Notes on crystals that contain germanium: Fermi velocity and density of states near the Fermi level

We look at 10 crystals that contain germanium in this table. The Fermi velocity and density of states near the Fermi level were calculated with PW91, using GPAW. We did not relax the structures with the same method. That step was done with PBE. Unlike the other columns, the mean atomic mass depends only on the formula.

```
crystal	structure	mean Fermi velocity (×10⁵ m/s)	DOS within 0.2 eV of the Fermi level (states/eV per atom)	mean atomic mass (u)
WSiGe	I4mm	4.7	0.177	94.9
Ni2SiGe	Pmm2	5.8	0.319	54.5
MnCo2Ge	Heusler	5.0	0.332	61.4
SiGe	NiAs type	11.2	0.371	50.4
MnRh2Ge	Heusler	3.8	0.527	83.3
ZrWGe	P3m1	3.6	0.540	115.9
Ti2SiGe	C2/m	3.2	0.560	49.1
PtWGe	I4mm	4.1	0.581	150.5
CoPdGe	P3m1	2.8	0.879	79.3
VWGe	I4mm	3.3	0.961	102.5
```

The highest density of states near the Fermi level belongs to VWGe (0.961 states/eV per atom). The lowest density of states near the Fermi level belongs to WSiGe (0.177 states/eV per atom). Compare the density of states near the Fermi level with the Fermi velocity. On the whole, a higher density of states near the Fermi level comes with a lower Fermi velocity. Take SiGe and WSiGe. The density of states near the Fermi level of SiGe is higher, 0.371 states/eV per atom against 0.177 states/eV per atom. But its Fermi velocity is higher, 11.2 ×10⁵ m/s against 4.7 ×10⁵ m/s. Also look at PtWGe and ZrWGe. With 0.581 states/eV per atom, PtWGe has a higher density of states near the Fermi level than ZrWGe, which has 0.540 states/eV per atom. The Fermi velocity does not follow. It is 4.1 ×10⁵ m/s for PtWGe and 3.6 ×10⁵ m/s for ZrWGe. So the Fermi velocity of PtWGe is higher. The mean density of states near the Fermi level is 0.357 states/eV per atom for the 4 crystals that contain silicon. It is 0.637 states/eV per atom for all the others.